# Mean nearest-neighbour distance, formation energy and density of crystals of space group I4mm

The table lists mean nearest-neighbour distance, formation energy and density for 16 crystals of space group I4mm, all computed with PBE in VASP.

```
crystal     mean nearest-neighbour distance (Å)  formation energy (eV/atom)  density (g/cm³)
Fe2Co2Pd3                                  2.56                      -0.018              9.8
Ga4BiSb3                                   2.86                       0.028              6.7
Sr3TiMoO7                                  2.13                      -2.797              5.3
Sr3HfMoO7                                  2.17                      -2.852              6.3
TaSbSe5                                    2.51                       0.014              3.5
InCuSn                                     2.88                       0.103              7.6
Ti2VSi5Ge                                  2.63                      -0.328              4.7
SmYCuO4                                    2.13                      -2.549              6.7
TaNbSe5                                    2.45                      -0.298              4.0
ZnPb2TeS2                                  2.74                      -0.294              6.4
SrZnSi3                                    2.67                      -0.164              4.0
Sr3ZrMoO7                                  2.18                      -2.808              5.3
ZrWO5                                      1.88                      -2.578              4.2
VCoNiSi6                                   2.34                      -0.323              4.5
La3PrCl4O4                                 2.64                      -3.172              5.4
InBiSeO2                                   2.44                      -0.952              7.9
```

The highest formation energy belongs to InCuSn (0.103 eV/atom) and the lowest to La3PrCl4O4 (-3.172 eV/atom). Where the formation energy is higher, the mean nearest-neighbour distance is mostly larger as well. VCoNiSi6 breaks the pattern relative to La3PrCl4O4, with a higher formation energy (-0.323 eV/atom vs -3.172 eV/atom) but a smaller mean nearest-neighbour distance (2.34 Å vs 2.64 Å). The formation energy averages -2.530 eV/atom over the 7 crystals that contain oxygen and -0.142 eV/atom over the rest. Going down the group (Sr3TiMoO7 -2.797 eV/atom, Sr3ZrMoO7 -2.808 eV/atom, Sr3HfMoO7 -2.852 eV/atom), the formation energy falls at each step.